For this report I calculated the formation energy, longitudinal speed of sound and Young's modulus of 10 crystals of space group C2/m, using MACE-MPA-0 in MACE, and the results are gathered in the table below.

```
crystal      formation energy (eV/atom)  longitudinal speed of sound (km/s)  Young's modulus (GPa)
KHf2RuO6                          −2.51                                4.07                  70.18
NaLa3Au2O6                        −2.50                                4.19                  72.22
Sc2InCu3O6                        −2.07                                5.91                 100.19
Ca2PtRhO6                         −1.79                                5.82                 167.96
Ba2RuPbO6                         −1.77                                4.64                 120.55
MgCdSe2O8                         −1.31                                4.71                  74.78
TaNb3N4                           −0.96                                6.30                 217.75
Pt6Si3Ge                          −0.61                                4.39                 160.16
Sc3HfAl2Ga2                       −0.47                                5.26                 131.75
NbWGe4                            −0.13                                5.55                 263.59
```

The data suggest that the Young's modulus tends to increase with the formation energy, even if not every crystal follows this. MgCdSe2O8 and Ca2PtRhO6 are a case where the tendency fails, since MgCdSe2O8 has the higher formation energy (−1.31 eV/atom compared with −1.79 eV/atom) but a Young's modulus that is lower (74.78 GPa compared with 167.96 GPa). A further exception is found with Sc3HfAl2Ga2 and TaNb3N4. Here Sc3HfAl2Ga2 has the higher formation energy (−0.47 eV/atom against −0.96 eV/atom), yet its Young's modulus is lower than that of TaNb3N4 (131.75 GPa against 217.75 GPa). For the 6 crystals that contain oxygen, the average formation energy comes to −1.99 eV/atom, against −0.54 eV/atom for the remaining crystals.